Calculated volume per atom and density of states near the Fermi level of crystals that contain vanadium

Calculations with r2SCAN+D3(BJ)+SOC in the unnamed code supplied the volume per atom and density of states near the Fermi level shown below for 6 crystals that contain vanadium.

<table>
<tr><th>crystal</th><th>structure</th><th>volume per atom (Å³)</th><th>DOS within 0.2 eV of the Fermi level (states/eV per atom)</th></tr>
<tr><td>V3B2</td><td>P4/mbm</td><td>9.6</td><td>0.326</td></tr>
<tr><td>NbV5C3</td><td>P31m</td><td>11.2</td><td>0.417</td></tr>
<tr><td>Nb2VCN2</td><td>I4/mmm</td><td>10.3</td><td>0.480</td></tr>
<tr><td>HfTi2VN4</td><td>Pmm2</td><td>9.7</td><td>0.531</td></tr>
<tr><td>Ti2VMoN2</td><td>Imm2</td><td>11.7</td><td>0.634</td></tr>
<tr><td>TaV2</td><td>cubic Laves</td><td>14.6</td><td>1.285</td></tr>
</table>

As a rule, though not without exceptions, the crystals whose volume per atom is larger also have the higher density of states near the Fermi level. Compared with HfTi2VN4, NbV5C3 has the larger volume per atom (11.2 Å³ against 9.7 Å³) and yet the lower density of states near the Fermi level (0.417 states/eV per atom against 0.531 states/eV per atom). The density of states near the Fermi level ranges from 0.326 states/eV per atom for V3B2 to 1.285 states/eV per atom for TaV2.